### Calculated density and volume per atom for crystals that contain silver

The table lists the density and volume per atom of 11 crystals that contain silver, calculated with SevenNet-l3i5 in SevenNet 0.13.0. The mean atomic mass is not a calculated result but follows from the formula.

| crystal | structure | density (g/cm³) | volume per atom (Å³) | mean atomic mass (u) |
|---|---|---|---|---|
| CuAgPtSn | F-43m | 12.0 | 16.7 | 121.30 |
| Ag3Au5Sn8 | C2/m | 9.8 | 23.8 | 141.13 |
| InNi2Ag3 | P-6m2 | 9.3 | 16.5 | 92.64 |
| CuAg2Sn | Pmm2 | 9.2 | 17.9 | 99.50 |
| Ag2O | CdI2 type | 8.6 | 14.9 | 77.25 |
| Ag8O3F | P-3m1 | 8.6 | 15.0 | 77.50 |
| Ag2F | CdI2 type | 8.3 | 15.6 | 78.25 |
| LaAgO3 | cubic perovskite | 7.1 | 13.9 | 58.96 |
| Ag2Sb2TeSe3 | I4/mmm | 6.8 | 25.1 | 102.97 |
| Ag3NO4 | P-43n | 6.4 | 13.1 | 50.20 |
| CrAgSe2 | R3m | 6.1 | 21.6 | 79.45 |

Of all entries, Ag2Sb2TeSe3 has the largest volume per atom, at 25.1 Å³, and Ag3NO4 the smallest, at 13.1 Å³. Looking across the table, mean atomic mass and volume per atom mostly move together, a higher mean atomic mass usually meaning a larger volume per atom. Compare CuAgPtSn and CrAgSe2: CuAgPtSn has the higher mean atomic mass, 121.30 u against 79.45 u, yet its volume per atom of 16.7 Å³ is smaller than the 21.6 Å³ found for CrAgSe2. For the 4 crystals that contain oxygen, the mean volume per atom is 14.2 Å³, compared with 19.6 Å³ for all other entries. Compare Ag2F and CrAgSe2. Their mean atomic masses are close, 78.25 u and 79.45 u, yet their volumes per atom are 15.6 Å³ and 21.6 Å³.